For each of 7 crystals that contain oxygen, we calculated the band gap and density with r2SCAN, using VASP, and the results are collected in the table below.

| crystal | structure | band gap (eV) | density (g/cm³) |
|---|---|---|---|
| WSi2GeO8 | Pmmm | 0.0 | 6.6 |
| LuTiSi2O7 | C2/c | 0.7 | 5.0 |
| CdSiO3 | C2/m | 2.3 | 5.8 |
| Ba3BPO7 | P6_3mc | 3.9 | 4.8 |
| Y2O3 | P-42_1c | 3.9 | 4.2 |
| Ag3O4 | P2_1/c | 0.0 | 7.0 |
| Zn2PbO4 | Cmmm | 0.3 | 7.6 |

The density is highest for Zn2PbO4 (7.6 g/cm³) and lowest for Y2O3 (4.2 g/cm³). Crystals with a larger band gap tend to have a lower density, although the trend is not strict. Look at Zn2PbO4 and WSi2GeO8 to see that the rule is not strict: Zn2PbO4 has a larger band gap (0.3 eV against 0.0 eV), but a higher density (7.6 g/cm³ against 6.6 g/cm³).